Computed lattice parameter a, elastic constant C33 and formation energy of crystals of space group P-3m1 that contain antimony

The values in the table were obtained from PBEsol calculations in VASP and cover the lattice parameter a, elastic constant C33 and formation energy of 7 crystals of space group P-3m1 that contain antimony.

| crystal | a (Å) | C33 (GPa) | formation energy (eV/atom) |
|---|---|---|---|
| CaPb2Sb2 | 5.2797 | 48.59 | -0.28 |
| CaHg2Sb2 | 4.7003 | 59.91 | -0.33 |
| BaMg2Sb2 | 4.7618 | 68.16 | -0.78 |
| CaCd2Sb2 | 4.6390 | 69.86 | -0.45 |
| CaZn2Sb2 | 4.4189 | 77.38 | -0.43 |
| LiSbS2 | 3.8052 | 80.01 | -0.67 |
| NiCuSb2 | 4.0460 | 174.75 | -0.18 |

On the whole, the lattice parameter a was smaller where the elastic constant C33 was higher, although the tendency was not strict. The tendency did not hold for BaMg2Sb2 and CaHg2Sb2. Although the elastic constant C33 of BaMg2Sb2 was higher (68.16 GPa, compared with 59.91 GPa), its lattice parameter a came out larger (4.7618 Å, compared with 4.7003 Å). A mean elastic constant C33 of 63.94 GPa was found for the 4 crystals that contain calcium, and one of 107.64 GPa for all others.